### A table of density and volume per atom for elemental crystals

The table below lists the density and volume per atom of 14 elemental crystals. All values were calculated with LDA using the unnamed code.

| crystal | structure | density (g/cm³) | volume per atom (Å³) |
|---|---|---|---|
| Au | diamond | 10.13 | 32.3 |
| P | fcc | 3.71 | 13.8 |
| Nb | fcc | 8.68 | 17.8 |
| Mn | P6/mmm | 9.02 | 10.1 |
| Na | Pm-3n | 1.14 | 33.6 |
| In | bcc | 7.67 | 24.9 |
| Pt | hcp | 21.81 | 14.8 |
| B | Fmmm | 2.76 | 6.5 |
| F | fcc | 3.76 | 8.4 |
| Cl | Pm-3m | 2.84 | 20.7 |
| C | I4_1/amd | 3.62 | 5.5 |
| In | Pm-3n | 7.54 | 25.3 |
| Ca | bcc | 1.77 | 37.5 |
| Y | fcc | 5.00 | 29.5 |

- The volume per atom ranges from 5.5 Å³ for C to 37.5 Å³ for Ca.
- Knowing the volume per atom of a crystal here tells us little about its density.
- Mean atomic mass in u, divided by volume per atom in Å³ and multiplied by 1.6605, gives the density in g/cm³. In other words, density is simply mass per atom over volume per atom.